The following table contains 11 films with (110) faces. For each, the work function, surface energy and density of states near the Fermi level were computed with PBE in GPAW 26.7.0.

| crystal | crystal structure | film | work function (eV) | surface energy (J/m²) | DOS within 0.2 eV of the Fermi level (states/eV per atom) |
|---|---|---|---|---|---|
| SrMg(110) | CsCl type | 11.8 Å | 2.785 | 0.5 | 1.030 |
| LiGe(110) | I4_1/a | 7.0 Å | 3.588 | 0.5 | 0.322 |
| LuInAu2(110) | Heusler | 7.4 Å | 4.066 | 0.9 | 0.534 |
| CoCu2Ag(110) | P4/mmm | 7.6 Å | 4.371 | 1.2 | 0.700 |
| HfTi2N3(110) | I4/mmm | 6.5 Å | 2.567 | 1.3 | 0.371 |
| GaCo(110) | CsCl type | 16.3 Å | 4.815 | 1.4 | 0.606 |
| AlNi(110) | CsCl type | 10.2 Å | 4.776 | 1.6 | 0.510 |
| Pd(110) | fcc | 7.0 Å | 4.774 | 1.6 | 2.316 |
| AlFe(110) | CsCl type | 8.1 Å | 4.568 | 1.9 | 0.941 |
| AlCo(110) | CsCl type | 16.2 Å | 4.877 | 2.1 | 0.488 |
| TiNbRu2(110) | P4/mmm | 8.7 Å | 4.426 | 2.2 | 0.752 |

- For the 3 crystals that contain aluminium, the surface energy averages 1.9 J/m². The corresponding figure for the other crystals is 1.2 J/m².
- There is a general tendency for the work function to be larger in crystals with a higher surface energy.
- The tendency does not hold for TiNbRu2(110) and GaCo(110): with 2.2 J/m² the surface energy of TiNbRu2(110) is higher than the 1.4 J/m² of GaCo(110), while the work function of TiNbRu2(110), 4.426 eV, is smaller than that of GaCo(110), 4.815 eV.